Here we have 16 crystals that contain zirconium. Their bulk modulus, density of states near the Fermi level and volume per atom were computed with r2SCAN, using the unnamed plane-wave code.

```json
[
  {"crystal": "ZrNb", "structure": "Cmmm", "bulk modulus (GPa)": 125, "DOS within 0.2 eV of the Fermi level (states/eV per atom)": 1.678, "volume per atom (Å³)": 20.17},
  {"crystal": "Zr2RuC", "structure": "P6_3/mmc", "bulk modulus (GPa)": 183, "DOS within 0.2 eV of the Fermi level (states/eV per atom)": 0.661, "volume per atom (Å³)": 15.61},
  {"crystal": "Zr2HfC", "structure": "P6_3/mmc", "bulk modulus (GPa)": 128, "DOS within 0.2 eV of the Fermi level (states/eV per atom)": 0.495, "volume per atom (Å³)": 18.50},
  {"crystal": "ZrTiVN3", "structure": "P3m1", "bulk modulus (GPa)": 283, "DOS within 0.2 eV of the Fermi level (states/eV per atom)": 0.493, "volume per atom (Å³)": 10.05},
  {"crystal": "ZrTi2NbN4", "structure": "P4mm", "bulk modulus (GPa)": 283, "DOS within 0.2 eV of the Fermi level (states/eV per atom)": 0.405, "volume per atom (Å³)": 10.53},
  {"crystal": "ZrNb2MoN4", "structure": "P-6m2", "bulk modulus (GPa)": 315, "DOS within 0.2 eV of the Fermi level (states/eV per atom)": 0.401, "volume per atom (Å³)": 10.79},
  {"crystal": "ZrVN", "structure": "P4/nmm", "bulk modulus (GPa)": 232, "DOS within 0.2 eV of the Fermi level (states/eV per atom)": 0.384, "volume per atom (Å³)": 12.75},
  {"crystal": "ZrHfTi2N4", "structure": "P4mm", "bulk modulus (GPa)": 264, "DOS within 0.2 eV of the Fermi level (states/eV per atom)": 0.384, "volume per atom (Å³)": 10.82},
  {"crystal": "Zr4Al2CN", "structure": "P-3m1", "bulk modulus (GPa)": 139, "DOS within 0.2 eV of the Fermi level (states/eV per atom)": 0.381, "volume per atom (Å³)": 16.89},
  {"crystal": "ZrAl2W3C2", "structure": "P3m1", "bulk modulus (GPa)": 199, "DOS within 0.2 eV of the Fermi level (states/eV per atom)": 0.354, "volume per atom (Å³)": 14.02},
  {"crystal": "Zr3HfN4", "structure": "Cmmm", "bulk modulus (GPa)": 266, "DOS within 0.2 eV of the Fermi level (states/eV per atom)": 0.327, "volume per atom (Å³)": 11.95},
  {"crystal": "ZrN", "structure": "rock salt", "bulk modulus (GPa)": 264, "DOS within 0.2 eV of the Fermi level (states/eV per atom)": 0.324, "volume per atom (Å³)": 12.06},
  {"crystal": "Zr2HfCN2", "structure": "P-3m1", "bulk modulus (GPa)": 248, "DOS within 0.2 eV of the Fermi level (states/eV per atom)": 0.270, "volume per atom (Å³)": 12.28},
  {"crystal": "Ba2ZrNbO6", "structure": "P4/mmm", "bulk modulus (GPa)": 173, "DOS within 0.2 eV of the Fermi level (states/eV per atom)": 0.234, "volume per atom (Å³)": 14.33},
  {"crystal": "ZrSnTe", "structure": "P4/nmm", "bulk modulus (GPa)": 88, "DOS within 0.2 eV of the Fermi level (states/eV per atom)": 0.210, "volume per atom (Å³)": 24.55},
  {"crystal": "Zr3HfC4", "structure": "Pm-3m", "bulk modulus (GPa)": 235, "DOS within 0.2 eV of the Fermi level (states/eV per atom)": 0.123, "volume per atom (Å³)": 12.93}
]
```

The bulk modulus runs from 88 GPa for ZrSnTe up to 315 GPa for ZrNb2MoN4. The bulk modulus and the volume per atom tend to move in opposite directions: where the bulk modulus is higher, the volume per atom is mostly smaller. The tendency does not hold for ZrNb2MoN4 and ZrTiVN3. The bulk modulus is 315 GPa for ZrNb2MoN4 and 283 GPa for ZrTiVN3, while the volume per atom is 10.79 Å³ and 10.05 Å³ respectively, so the volume per atom of ZrNb2MoN4 is larger. The 9 crystals that contain nitrogen have a mean bulk modulus of 255 GPa, and the others one of 162 GPa. These calculations say nothing about whether every crystal here can actually be made. Some are known only on paper.